The table lists 8 point defects in crystals that contain copper with their outward shift of the neighbours, maximum gap near the Fermi level and defect formation energy, all calculated with r2SCAN in the unnamed code.

| crystal | crystal structure | defect | mean outward shift of neighbours (Å) | max. gap near the Fermi level (eV) | defect formation energy (eV) |
|---|---|---|---|---|---|
| CrCuS2 | R3m | S-on-Cu antisite, cell of 28 atoms | 0.154 | 0.590 | 2.249 |
| Ba2CuO2F | R-3m | Ba vacancy, cell of 41 atoms | 0.311 | 2.647 | 6.514 |
| ScGaCu2O4 | P-3m1 | Ga-on-Sc antisite, cell of 32 atoms | -0.078 | 1.331 | 4.465 |
| Ga3InCu4O8 | P2/m | In-on-Ga antisite (site 2 of 3), cell of 32 atoms | 0.127 | 1.033 | 1.278 |
| Zn2InCuSe4 | I-42m | Se vacancy, cell of 31 atoms | 0.024 | 0.994 | 2.822 |
| AlGaCu2Se4 | I-4 | Al vacancy, cell of 39 atoms | -0.114 | 1.123 | 3.425 |
| Ti2AlCuO6 | R3 | O vacancy (site 1 of 2), cell of 39 atoms | -0.180 | 1.027 | 5.346 |
| InCu7O4 | C2/m | Cu vacancy (site 2 of 4), cell of 23 atoms | 0.085 | 0.507 | 0.522 |

The defect formation energy ranges from 0.522 eV for the Cu vacancy in InCu7O4 up to 6.514 eV for the Ba vacancy in Ba2CuO2F. Sorting by defect formation energy roughly sorts by maximum gap near the Fermi level as well, in the same direction. This does not hold for the Se vacancy in Zn2InCuSe4 against the In-on-Ga antisite in Ga3InCu4O8. With 2.822 eV its defect formation energy is higher than the 1.278 eV of the In-on-Ga antisite in Ga3InCu4O8, but its maximum gap near the Fermi level is smaller: 0.994 eV compared with 1.033 eV. A further case is the O vacancy in Ti2AlCuO6 compared with the Al vacancy in AlGaCu2Se4. Although the O vacancy in Ti2AlCuO6 has the higher defect formation energy of the two, at 5.346 eV against 3.425 eV, it shows the smaller maximum gap near the Fermi level, 1.027 eV against 1.123 eV. The mean defect formation energy is 1.541 eV for the 3 crystals that contain indium and 4.400 eV for those that do not. All defects here are neutral. Their energies refer to atoms exchanged with the pure elements.